### Density, minimum optical phonon frequency and mean nearest-neighbour distance of crystals of three elements

The density, minimum optical phonon frequency and mean nearest-neighbour distance reported here for 13 crystals of three elements are calculated values. I obtained them with PET-MAD-S 1.6, as implemented in UPET, and list them in the table. Unlike the other columns, the mean atomic mass is not a result of the calculations but is fixed by the formula.

| crystal | mean atomic mass (u) | density (g/cm³) | min. optical phonon at Γ (cm⁻¹) | mean nearest-neighbour distance (Å) |
|---|---|---|---|---|
| LaSeBr (Pnma) | 99 | 5.9 | 29 | 3.04 |
| GeSn5Pb4 (Imm2) | 149 | 6.8 | 23 | 2.83 |
| InCuAu (Imma) | 125 | 11.9 | −42 | 2.71 |
| TiTaSi2 (Pmmm) | 71 | 7.9 | −75 | 2.58 |
| Ti3MoSi4 (Pmmm) | 44 | 5.1 | −75 | 2.56 |
| VWSi4 (C2/m) | 58 | 7.5 | 207 | 2.54 |
| Si5Ge2Sn5 (Pmm2) | 73 | 4.6 | 41 | 2.53 |
| TiVSi2 (Cmmm) | 39 | 4.7 | 106 | 2.52 |
| Al5GaP6 (P31m) | 33 | 2.6 | 105 | 2.37 |
| Hf2TaC3 (I4/mmm) | 96 | 13.3 | 113 | 2.26 |
| CaMgH4 (P4/mmm) | 11 | 1.8 | 164 | 2.14 |
| AgAsF4 (Cmmm) | 43 | 4.5 | −318 | 2.10 |
| MoTeO6 (Cmmm) | 40 | 4.5 | −303 | 1.89 |

I see no systematic connection between the minimum optical phonon frequency and the mean atomic mass in these data. In the phonon table, I list imaginary frequencies as negative numbers. Any negative entry therefore indicates that the structure is not stable in this form.